The table lists the Young's modulus, elastic constant C11 and volume per atom of 6 crystals of three elements, calculated with RPBE in SIESTA 5.4.2.

| crystal | Young's modulus (GPa) | C11 (GPa) | volume per atom (Å³) |
|---|---|---|---|
| TiMoN2 (P-3m1) | 495.4 | 499 | 10.06 |
| Sc3GaC (Pm-3m) | 191.2 | 212 | 18.50 |
| ZrSnO3 (cubic perovskite) | 185.2 | 268 | 14.82 |
| ZrGeO3 (cubic perovskite) | 183.8 | 297 | 14.38 |
| Al2PN (P3m1) | 143.1 | 172 | 15.56 |
| RbHgF3 (cubic perovskite) | 45.3 | 95 | 20.24 |

Where the elastic constant C11 is higher, the volume per atom is mostly smaller. Counter to this tendency, the volume per atom of Sc3GaC (18.50 Å³) is larger than that of Al2PN (15.56 Å³), even though the elastic constant C11 of Sc3GaC is higher (212 GPa vs 172 GPa). The volume per atom ranges from 10.06 Å³ for TiMoN2 to 20.24 Å³ for RbHgF3.